**Crystals of three elements: band gaps**

Here are calculated band gaps for 12 crystals of three elements. The calculations were done with G0W0@PBE in ABINIT 10.8.3. Before these calculations, the structures had been relaxed with rev-vdW-DF2. I took the mean atomic mass straight from the formula, not from the calculations.

```
crystal  structure  band gap (eV)  mean atomic mass (u)
LiSbO2        P4mm            2.5                    40
SnPbCl4       C2/m            3.9                    78
LiAsO2        P4mm            2.2                    28
PbIBr         P3m1            3.4                   138
ZrSO          P3m1            3.0                    46
ZrSeS         P3m1            1.2                    67
CdPbO2        P4mm            2.3                    88
HfSeS         P3m1            1.4                    97
LiPO2         P4mm            1.6                    17
ZrPtS4        P2/m            1.4                    69
SnSeS         P3m1            1.3                    77
PtSO          P3m1            1.0                    81
```

In this set, band gap and mean atomic mass do not seem to be related in any clear way. For the crystals that contain lead, 3 in all, the band gap averages 3.2 eV. For the remaining ones it averages 1.7 eV.